### Data on sheets that contain germanium: electron affinity and effective hole mass

This table gives electron affinity and effective hole mass for 11 sheets that contain germanium. They were computed in VASP at the rev-vdW-DF2 level.

| crystal | form | electron affinity (eV) | hole mass (mₑ) |
|---|---|---|---|
| TlGeF3 | 2 layers | 2.623 | 1.101 |
| Ge4TeSeS2 | single layer | 3.507 | 0.379 |
| GeS | 2 layers | 3.672 | 1.400 |
| GeO | 2 layers | 3.718 | 1.687 |
| GeSe | 2 layers | 3.719 | 1.435 |
| Ge3SnSe4 | 2 layers | 3.924 | 0.263 |
| GeSnS2 | single layer | 4.008 | 0.405 |
| GeI2 | 4 layers | 4.013 | 3.714 |
| GeAs | 2 layers | 4.284 | 0.485 |
| GeSb2Te4 | single layer | 4.298 | 0.321 |
| GeBi2Te4 | single layer | 4.380 | 0.587 |

The largest electron affinity in the table belongs to GeBi2Te4, at 4.380 eV, and the smallest to TlGeF3, at 2.623 eV. Sorting the crystals by effective hole mass reveals no clear pattern in the electron affinity.